**Calculated mean nearest-neighbour distance and density for crystals that contain zirconium**

Collected here are 10 crystals that contain zirconium together with their mean nearest-neighbour distance and density, as calculated in UPET with PET-OMat-S. The mean atomic mass needs no calculation of the crystal, since it follows from the formula alone.

| crystal | mean atomic mass (u) | mean nearest-neighbour distance (Å) | density (g/cm³) |
|---|---|---|---|
| ZrP (P6_3/mmc) | 61 | 2.624 | 5.420 |
| Zr2NbNiSi4 (Pm) | 56 | 2.490 | 5.842 |
| ZrTiMo2Si4 (Pmm2) | 55 | 2.558 | 5.854 |
| ZrV2C3 (I4/mmm) | 38 | 2.060 | 6.045 |
| ZrHf2GeO8 (P2) | 54 | 1.993 | 6.684 |
| Zr3Ru2MoSi3 (Amm2) | 73 | 2.591 | 7.436 |
| Zr2HfWO8 (P-4m2) | 56 | 2.112 | 8.346 |
| ZrHfNb2N4 (P2/m) | 64 | 2.236 | 9.274 |
| Zr3Ta3Pb4 (Amm2) | 165 | 2.914 | 12.131 |
| ZrTa2 (I4/mmm) | 151 | 2.875 | 12.584 |

The mean nearest-neighbour distance and the mean atomic mass largely go together: a larger mean nearest-neighbour distance usually comes with a higher mean atomic mass. One exception is ZrTiMo2Si4, which has a larger mean nearest-neighbour distance than ZrHfNb2N4 (2.558 Å against 2.236 Å) but a lower mean atomic mass (55 u against 64 u). Of the crystals in the table, Zr3Ta3Pb4 has the largest mean nearest-neighbour distance, at 2.914 Å, while ZrHf2GeO8 has the smallest, at 1.993 Å.